## Crystals of space group P3m1 that contain tin compared by maximum zone-centre phonon frequency without LO shift and formation energy

Below are maximum zone-centre phonon frequency without LO shift and formation energy for 10 crystals of space group P3m1 that contain tin. All values come from SevenNet-l3i5 calculations run in SevenNet.

| crystal | max. phonon at Γ, no LO shift (cm⁻¹) | formation energy (eV/atom) |
|---|---|---|
| MgCd3Sn2O6 | 443.0 | -1.197 |
| Ni2AgSn2 | 216.6 | -0.155 |
| ZnSnTeSe | 192.4 | -0.360 |
| Si5Sn | 422.4 | 0.123 |
| In2NiSn | 197.5 | 0.016 |
| Si7Sn5 | 410.8 | 0.181 |
| TaGe3Sn4 | 224.8 | 0.397 |
| SiGeSn4O8 | 837.0 | -1.430 |
| Si5Sn7 | 394.2 | 0.172 |
| TiSi2SnC2 | 876.0 | 0.348 |

No consistent trend connects the formation energies to the maximum zone-centre phonon frequencies without LO shift in this set. The highest formation energy belongs to TaGe3Sn4 with 0.397 eV/atom, the lowest formation energy to SiGeSn4O8 with -1.430 eV/atom.